**Calculated values of density of states near the Fermi level, mean nearest-neighbour distance and work function for films with (110) faces that contain iridium**

The table reports density of states near the Fermi level, mean nearest-neighbour distance and work function for 9 films with (110) faces that contain iridium. These values were not measured but calculated, with PBEsol in Quantum ESPRESSO.

| crystal | crystal structure | film | DOS within 0.2 eV of the Fermi level (states/eV per atom) | mean nearest-neighbour distance (Å) | work function (eV) |
|---|---|---|---|---|---|
| AlIr(110) | CsCl type | 8.5 Å | 0.41 | 2.541 | 5.2 |
| Al5Ni2IrRu2(110) | P4mm | 6.3 Å | 0.62 | 2.491 | 4.9 |
| Co2AgIr(110) | Pmmm | 8.5 Å | 1.22 | 2.494 | 5.1 |
| NiIrSi2(110) | Pmm2 | 8.9 Å | 0.32 | 2.326 | 5.0 |
| Al3Ir5W2(110) | – | 11 Å, W at the surface | 0.66 | 2.577 | 5.0 |
| Zr2Al3Ir5(110) | – | 11 Å, Zr at the surface | 0.49 | 2.576 | 3.9 |
| IrMoO5(110) | Amm2 | 6.8 Å | 0.34 | 1.793 | 6.4 |
| CaHfZnIr(110) | F-43m | 7.0 Å | 0.65 | 2.729 | 3.6 |
| Nb2RhIr(110) | – | 8 Å, Ir at the surface | 1.15 | 2.730 | 4.6 |

Crystals with a larger mean nearest-neighbour distance tend to have a smaller work function. The tendency does not hold for AlIr(110) and NiIrSi2(110). With a mean nearest-neighbour distance of 2.541 Å, AlIr(110) exceeds NiIrSi2(110) (2.326 Å), but its work function, 5.2 eV, is larger than that of NiIrSi2(110), 5.0 eV. The largest work function in the table is found for IrMoO5(110) (6.4 eV), and the smallest work function for CaHfZnIr(110) (3.6 eV).